The following table covers 6 crystals that contain germanium. It shows their calculated minimum direct gap, minimum optical phonon frequency and refractive index, obtained with PBE in the unnamed code.

\begin{tabular}{lrrrr}
\hline
crystal & structure & minimum direct gap (eV) & min. optical phonon at Γ (cm⁻¹) & long-wavelength refractive index \\
\hline
K2Li2GeSe4 & Fddd & 1.351 & 20.28 & 2.31 \\
ZrSi4GeN8 & Pm & 2.610 & 77.49 & 2.26 \\
Si3Ge3N8 & Imm2 & 2.106 & 168.86 & 2.47 \\
K4GeCS6 & P-62m & 1.928 & 31.54 & 1.84 \\
Hf5GeN8 & Pm & 1.352 & 74.62 & 2.56 \\
Si4GeSnN8 & Pm & 2.726 & 97.12 & 2.18 \\
\hline
\end{tabular}

Of all the crystals here, Si3Ge3N8 has the highest minimum optical phonon frequency, with 168.86 cm⁻¹. The lowest minimum optical phonon frequency is found for K2Li2GeSe4, with 20.28 cm⁻¹. Compare the columns for minimum direct gap and minimum optical phonon frequency. Where the minimum direct gap is larger, the minimum optical phonon frequency is mostly higher too.

ZrSi4GeN8 and Si3Ge3N8 go against this tendency. ZrSi4GeN8 has the larger minimum direct gap of the two (2.610 eV and 2.106 eV), but its minimum optical phonon frequency of 77.49 cm⁻¹ is lower than that of Si3Ge3N8, which is 168.86 cm⁻¹. Averaged over the 3 crystals that contain silicon, the minimum optical phonon frequency is 114.49 cm⁻¹. Averaged over all other crystals, it is 42.15 cm⁻¹.